Table of mean nearest-neighbour distance, formation energy and band gap for crystals that contain lead

Listed here are the mean nearest-neighbour distance, formation energy and band gap of 15 crystals that contain lead. All values were obtained from WC calculations run in Quantum ESPRESSO.

```
crystal                    mean nearest-neighbour distance (Å)  formation energy (eV/atom)  band gap (eV)
CaZr2PbO6 (Pmm2)                                        2.1058                     -2.9034            3.2
CaZrTiPbO6 (Pm)                                         2.0114                     -2.8473            2.9
K2GePbO4 (C2)                                           2.0768                     -1.5791            2.8
CsPbI3 (Pnma)                                           3.2946                     -1.1966            2.4
CaTi2PbO6 (Pmm2)                                        1.9639                     -2.8062            2.4
BaNaRePbO6 (F-43m)                                      2.1129                     -1.9047            2.0
PbTiO3 (cubic perovskite)                               2.1227                     -2.3740            1.6
NaRePb2O6 (Fm-3m)                                       2.1014                     -1.4343            1.5
MgPbSeS (P3m1)                                          2.5754                     -0.7650            1.0
HgPbSe2 (P3m1)                                          2.7224                     -0.2087            0.3
SnPb (CsCl type)                                        3.3153                      0.0397            0.0
TaFePb2O6 (P4/mmm)                                      2.1068                     -1.8010            0.0
Hg3PbTe4 (P-43m)                                        2.8809                     -0.0672            0.0
SnPb (P4/mmm)                                           3.0788                      0.1238            0.0
TaRuPb2O6 (P4/mmm)                                      2.1200                     -1.6592            0.0
```

- Where a crystal has a higher formation energy than another, its mean nearest-neighbour distance is in most cases larger as well.
- Exceptions exist, such as NaRePb2O6 compared with PbTiO3. The formation energy of NaRePb2O6 (-1.4343 eV/atom) is higher than that of PbTiO3 (-2.3740 eV/atom), but its mean nearest-neighbour distance (2.1014 Å) is smaller than 2.1227 Å.
- The mean formation energy is -2.1455 eV/atom for the 9 crystals that contain oxygen and -0.3457 eV/atom for all others in the table.